Results for films that contain nitrogen: maximum atomic spin moment, density of states near the Fermi level and surface energy

This table holds calculated maximum atomic spin moment, density of states near the Fermi level and surface energy for 9 films that contain nitrogen. The calculations used PBEsol and were run in the unnamed plane-wave code.

| crystal | crystal structure | film | max. spin moment of an atom (μB) | DOS within 0.2 eV of the Fermi level (states/eV per atom) | surface energy (J/m²) |
|---|---|---|---|---|---|
| Sr3MnN3(0001) | P6_3/m | 5.2 Å | 0.4 | 0.6 | 0.63 |
| ZrTi3CrN5(110) | I4mm | 8.6 Å | 2.4 | 0.4 | 1.33 |
| ZrCrCN(11-20) | P3m1 | 6.0 Å | 0.5 | 0.7 | 1.41 |
| Zr4CrN5(010) | Immm | 9.0 Å | 2.6 | 0.3 | 1.43 |
| TaCrN2(010) | Cm | 4.1 Å | 1.2 | 0.7 | 1.68 |
| VFe2N3(11-20) | P3m1 | 6.0 Å | 0.8 | 0.8 | 1.73 |
| Ti3Cr2N5(100) | C2/m | 17.0 Å | 1.7 | 0.4 | 2.69 |
| Ti3CrCN3(010) | Cm | 7.5 Å | 1.5 | 0.5 | 2.98 |
| Hf2CrCN2(11-20) | P3m1 | 7.9 Å | 1.5 | 0.3 | 3.11 |

Where the density of states near the Fermi level is higher, the maximum atomic spin moment is mostly smaller. ZrTi3CrN5(110) does not follow this: its density of states near the Fermi level is higher than that of Hf2CrCN2(11-20) (0.4 states/eV per atom against 0.3 states/eV per atom), yet its maximum atomic spin moment is larger (2.4 μB against 1.5 μB). Of the crystals in the table, Zr4CrN5(010) has the largest maximum atomic spin moment, at 2.6 μB, and Sr3MnN3(0001) has the smallest maximum atomic spin moment, at 0.4 μB. The mean maximum atomic spin moment is 1.9 μB for the 3 crystals that contain titanium and 1.2 μB for all other crystals in the table.